### Mean nearest-neighbour distance, elastic constant C44 and transverse speed of sound of crystals with the antifluorite structure

This entry lists 13 crystals with the antifluorite structure together with their mean nearest-neighbour distance, elastic constant C44 and transverse speed of sound, which I obtained from PBEsol calculations in Quantum ESPRESSO.

| crystal | mean nearest-neighbour distance (Å) | C44 (GPa) | transverse speed of sound (km/s) |
|---|---|---|---|
| Be2B | 1.972 | 133.1 | 7.5 |
| Al2Cu | 2.476 | 66.8 | 3.8 |
| Zn2C | 2.220 | 66.0 | 3.5 |
| Cu2C | 2.127 | 50.9 | 3.1 |
| Al2Ir | 2.531 | 45.5 | 2.3 |
| Li2Se | 2.575 | 28.6 | 3.0 |
| Na2O | 2.388 | 25.6 | 3.6 |
| Ag2S | 2.638 | 16.3 | 1.2 |
| Na2Se | 2.936 | 15.1 | 2.4 |
| Sr2Si | 3.265 | 13.9 | 2.4 |
| K2Se | 3.284 | 8.1 | 1.9 |
| Rb2S | 3.310 | 6.9 | 1.6 |
| Ti2Ni | 2.499 | 4.9 | 1.4 |

Of all entries, Rb2S comes out with the largest mean nearest-neighbour distance (3.310 Å), while Be2B has the smallest (1.972 Å). On the whole, the mean nearest-neighbour distance is smaller where the elastic constant C44 is higher. An exception I find is Na2Se, whose elastic constant C44 (15.1 GPa) is higher than that of Ti2Ni (4.9 GPa) while its mean nearest-neighbour distance (2.936 Å) is larger than that of Ti2Ni (2.499 Å). The series Li2Se 2.575 Å, Na2Se 2.936 Å, K2Se 3.284 Å shows the mean nearest-neighbour distance rising with each heavier element of the group.